Computed values of effective hole mass, lattice parameter c and band gap, crystals of space group I-4m2 that contain arsenic

Listed below are the effective hole mass, lattice parameter c and band gap of 7 crystals of space group I-4m2 that contain arsenic, as calculated with r2SCAN+D3(BJ) in GPAW. The mean atomic mass in the table is not a calculated result. It follows directly from the formula.

```
crystal     hole mass (mₑ)  mean atomic mass (u)    c (Å)  band gap (eV)
B3AsP2                 0.2                 28.22  13.8088           1.24
Al2BAs2P               0.3                 40.93  16.3269           1.09
AlGa2As3               0.2                 65.20  16.8927           1.47
Al2InAs2P              0.3                 58.27  17.1859           1.70
AlGa2As2P              0.2                 57.87  16.7489           1.80
Al2GaSbAs2             0.2                 65.88  17.4518           1.41
Al2GaAs2P              0.3                 50.75  16.7333           1.74
```

In most cases, the crystal with the larger lattice parameter c also has the higher mean atomic mass. Al2InAs2P and AlGa2As3 go against this tendency. With a lattice parameter c of 17.1859 Å, Al2InAs2P is above AlGa2As3 (16.8927 Å), while the mean atomic mass of Al2InAs2P, 58.27 u, is lower than that of AlGa2As3, 65.20 u. Splitting the table helps here: the 4 crystals that contain gallium have an average lattice parameter c of 16.9567 Å, the other crystals one of 15.7739 Å. The largest lattice parameter c in the table belongs to Al2GaSbAs2, with 17.4518 Å, and the smallest to B3AsP2, with 13.8088 Å.